The table below lists the maximum shift of a host atom, outward shift of the neighbours and maximum atomic spin moment of 13 point defects in crystals that contain zinc, as calculated with PBEsol in VASP 6.6.1.

```
crystal,crystal structure,defect,max. shift of a host atom (Å),mean outward shift of neighbours (Å),max. spin moment of an atom (μB)
ZnSiO3,C2/m,"Si vacancy, cell of 29 atoms",0.6,0.2,0.821
ZnCO3,R-3c,"Zn-on-C antisite, cell of 40 atoms",0.5,0.5,0.341
ZnCr2O4,spinel,"O vacancy, cell of 27 atoms",0.4,-0.1,2.850
Zn2Al3InO8,Cm,"Al vacancy (site 3 of 3), cell of 27 atoms",0.3,0.1,0.447
ZnBe3O4,I-42m,"Be vacancy (site 2 of 2), +0.5% biaxial strain in the (001) plane, cell of 39 atoms",0.3,0.3,0.238
CaMgZnO3,P3m1,"Zn vacancy, cell of 23 atoms",0.3,0.3,0.372
Zn4SiSnO8,I-4,"Zn vacancy, cell of 27 atoms",0.2,0.1,0.256
MgZn4O5,I-4,"Zn vacancy, cell of 29 atoms",0.2,0.2,0.226
MgZnO2,R3m,"Mg vacancy, cell of 27 atoms",0.2,0.2,0.291
Zn3BeO4,I-42m,"Zn vacancy (site 1 of 2), cell of 31 atoms",0.2,0.2,0.361
LiNbZnO4,P4_122,"Zn vacancy, cell of 27 atoms",0.2,0.1,0.246
MgZnCdO3,Imm2,"Cd vacancy, cell of 29 atoms",0.1,0.1,0.271
Mg3ZnO4,Pmmm,"Mg vacancy (site 1 of 2), cell of 31 atoms",0.1,0.1,0.138
```

Taken as a whole, the data suggest that a larger maximum shift of a host atom is usually accompanied by a larger maximum atomic spin moment. The tendency does not hold for the Be vacancy in ZnBe3O4 and the Mg vacancy in MgZnO2. With a maximum shift of a host atom of 0.3 Å, the Be vacancy in ZnBe3O4 exceeds the Mg vacancy in MgZnO2 (0.2 Å) in this respect, but its maximum atomic spin moment of 0.238 μB is smaller than that of the Mg vacancy in MgZnO2, which is 0.291 μB. With 2.850 μB, the O vacancy in ZnCr2O4 shows the largest maximum atomic spin moment of the set, while the Mg vacancy in Mg3ZnO4, with 0.138 μB, shows the smallest.